### Computed formation energy, density of states near the Fermi level and lattice parameter a for crystals of space group P3m1 that contain sulfur

We calculated the formation energy, density of states near the Fermi level and lattice parameter a of 11 crystals of space group P3m1 that contain sulfur with PBE+D3(BJ) in VASP, and the results are listed below.

| crystal | formation energy (eV/atom) | DOS within 0.2 eV of the Fermi level (states/eV per atom) | a (Å) |
|---|---|---|---|
| ReWSe2S2 | -0.4873 | 0.486 | 3.19 |
| MoSnTeS3 | -0.4560 | 0.424 | 3.31 |
| V2Te2SeS | -0.5286 | 0.716 | 3.33 |
| TiNbTeS3 | -1.0567 | 0.741 | 3.37 |
| NbSeS | -1.0004 | 0.566 | 3.37 |
| NbWTe2S2 | -0.6094 | 0.636 | 3.39 |
| TaSbS4 | -0.6298 | 0.544 | 3.49 |
| TaSnTeS3 | -0.4844 | 0.479 | 3.53 |
| Hf2TeS3 | -1.4571 | 0.208 | 3.65 |
| Na2Ga2Se3S | -0.1187 | 0.982 | 3.78 |
| NbPt2Te4S2 | -0.4303 | 0.569 | 3.80 |

We looked for a connection between the formation energy and the lattice parameter a in these data, but there is no clear one. Looking down the lattice parameter a column, the largest value belongs to NbPt2Te4S2 (3.80 Å) and the smallest to ReWSe2S2 (3.19 Å).